## Films that contain silicon compared by work function, mean nearest-neighbour distance and surface energy

Below are 17 films that contain silicon with their work function, mean nearest-neighbour distance and surface energy, as calculated using GPAW 26.7.0 with PBE.

```
crystal          crystal structure    film  work function (eV)  mean nearest-neighbour distance (Å)  surface energy (J/m²)
SiGeC(11-20)                  P3m1   8.3 Å               4.577                                1.939                   0.74
SiPbC2(11-20)                 P3m1   8.5 Å               4.732                                2.002                   0.93
Si4C(110)                     C2/m   7.1 Å               4.526                                2.072                   0.93
CoCuSi2(010)                Pmc2_1  11.5 Å               3.988                                2.316                   1.58
FeSi(10-10)              NiAs type   7.2 Å               4.549                                2.334                   1.60
YNi2Si2(100)                I4/mmm   7.9 Å               4.193                                2.395                   1.78
PdPtSiGe(010)               Pmc2_1  12.3 Å               4.665                                2.437                   1.63
ScVSi4(110)                   F222   8.4 Å               3.760                                2.505                   1.78
TaNbSi(11-20)                 P3m1   6.7 Å               3.942                                2.510                   1.28
LaMnSi2(001)                  Cmcm   8.1 Å               3.592                                2.545                   1.35
NbReSi4(100)                  C2/m   7.9 Å               4.812                                2.549                   1.91
SrZnPdSi2(100)               I-4m2   6.4 Å               3.802                                2.590                   0.99
WMoSi2Ge2(100)                C2/m   8.1 Å               4.456                                2.598                   1.80
HfTiSi2Ge2(100)                 C2   6.6 Å               4.126                                2.627                   1.54
Ti2SiSn(100)                Pmn2_1   5.7 Å               4.159                                2.651                   1.42
Ti2ZnSi(110)                  Pmmm   9.0 Å               4.484                                2.651                   1.58
BaSi2(11-20)             CdI2 type  12.2 Å               2.988                                2.741                   0.42
```

Of all entries, NbReSi4(100) has the highest surface energy at 1.91 J/m², while BaSi2(11-20) has the lowest at 0.42 J/m². Sorting by work function does not bring the surface energies into any recognisable pattern. Mean surface energy: 0.87 J/m² for the 3 crystals that contain carbon, 1.48 J/m² for all others. For Si4C(110) and FeSi(10-10), work function is almost identical at 4.526 eV and 4.549 eV, whereas surface energy differs clearly, at 0.93 J/m² and 1.60 J/m².